**Computed outward shift of the neighbours, maximum shift of a host atom and defect formation energy for silicon vacancies in crystals that contain silicon**

In a series of VASP 6.6.1 calculations with PBE, the outward shift of the neighbours, maximum shift of a host atom and defect formation energy were determined for 13 silicon vacancies in crystals that contain silicon, and the table summarizes the outcome.

```
crystal     crystal structure                                                      defect  mean outward shift of neighbours (Å)  max. shift of a host atom (Å)  defect formation energy (eV)
WSiGe                    I4mm                                Si vacancy, cell of 26 atoms                                 -0.01                          0.228                           1.6
Si13Ge                    R3m                 Si vacancy (site 9 of 13), cell of 41 atoms                                 -0.26                          0.560                           3.5
SiSnC2                   P3m1                  Si vacancy (site 1 of 3), cell of 35 atoms                                  0.47                          0.558                           5.9
Si5GeC2                  Pmm2                  Si vacancy (site 5 of 5), cell of 31 atoms                                  0.33                          0.345                           2.8
W3Si5Ge                    Cm                  Si vacancy (site 3 of 5), cell of 26 atoms                                 -0.03                          0.143                           2.4
CrSi2                  P6_222                                Si vacancy, cell of 26 atoms                                 -0.05                          0.201                           1.7
CoNiSi2As2                R3m  Si vacancy (next to 6 As, 3 Co and 1 Ni), cell of 23 atoms                                  0.00                          0.137                           0.1
NiPt3Si4                 I4mm        Si vacancy (next to 1 Ni and 5 Pt), cell of 31 atoms                                  0.03                          0.120                           0.7
Si2Ge                    P3m1                  Si vacancy (site 5 of 8), cell of 47 atoms                                 -0.54                          1.942                           3.0
MoSiC2                    R3m                                Si vacancy, cell of 27 atoms                                  0.30                          0.329                           3.5
Si5SnC6                  P3m1                  Si vacancy (site 2 of 5), cell of 35 atoms                                  0.33                          0.383                           7.1
V6Ni16Si7               Fm-3m                  Si vacancy (site 2 of 2), cell of 28 atoms                                 -0.09                          0.102                           2.5
Ni3RuSi8                Pm-3m                                Si vacancy, cell of 23 atoms                                  0.00                          0.035                           1.6
```

On the whole, the defect formation energy is higher where the maximum shift of a host atom is larger, even if not every pair of crystals follows this pattern. An exception to the trend appears when the Si vacancy in WSiGe is compared with the Si vacancy in V6Ni16Si7. The maximum shift of a host atom of the Si vacancy in WSiGe, 0.228 Å, is larger than that of the Si vacancy in V6Ni16Si7, 0.102 Å, and still its defect formation energy is lower, 1.6 eV against 2.5 eV.

The defects carry no charge, and their energies assume that atoms are exchanged with the pure elements.